The table lists the formation energy, density and lattice parameter a of 9 crystals of space group I4/m that contain nitrogen, calculated with PET-OMat-S in UPET 0.3.1. Mean atomic mass is derived from the formula, not from the calculations.

<table>
<tr><th>crystal</th><th>formation energy (eV/atom)</th><th>density (g/cm³)</th><th>mean atomic mass (u)</th><th>a (Å)</th></tr>
<tr><td>Sb4N5</td><td>0.7648</td><td>6.698</td><td>62</td><td>7.815</td></tr>
<tr><td>Zr5CN4</td><td>−1.6660</td><td>7.062</td><td>52</td><td>7.307</td></tr>
<tr><td>Hf5CN4</td><td>−1.6813</td><td>13.459</td><td>96</td><td>7.214</td></tr>
<tr><td>Nb4N5</td><td>−0.9993</td><td>7.062</td><td>49</td><td>6.936</td></tr>
<tr><td>Ta4N5</td><td>−1.1420</td><td>12.969</td><td>88</td><td>6.882</td></tr>
<tr><td>Ti5CN4</td><td>−1.6203</td><td>5.240</td><td>31</td><td>6.757</td></tr>
<tr><td>Li6I3N</td><td>−0.9732</td><td>3.339</td><td>44</td><td>6.729</td></tr>
<tr><td>Li6Br3N</td><td>−1.1656</td><td>2.722</td><td>30</td><td>6.353</td></tr>
<tr><td>Li6NCl3</td><td>−1.3230</td><td>1.706</td><td>16</td><td>6.102</td></tr>
</table>

The lattice parameter a ranges from 6.102 Å for Li6NCl3 to 7.815 Å for Sb4N5. The lattice parameter a and the mean atomic mass tend to rise together. Where the lattice parameter a is larger, the mean atomic mass is mostly higher.

Sb4N5 departs from the tendency relative to Hf5CN4: a larger lattice parameter a (7.815 Å against 7.214 Å) with a lower mean atomic mass (62 u against 96 u). Nb4N5 and Ta4N5 have nearly the same lattice parameter a (6.936 Å and 6.882 Å) but clearly different mean atomic masses (49 u and 88 u). Mean lattice parameter a: 6.395 Å for the 3 crystals that contain lithium, 7.152 Å for the rest.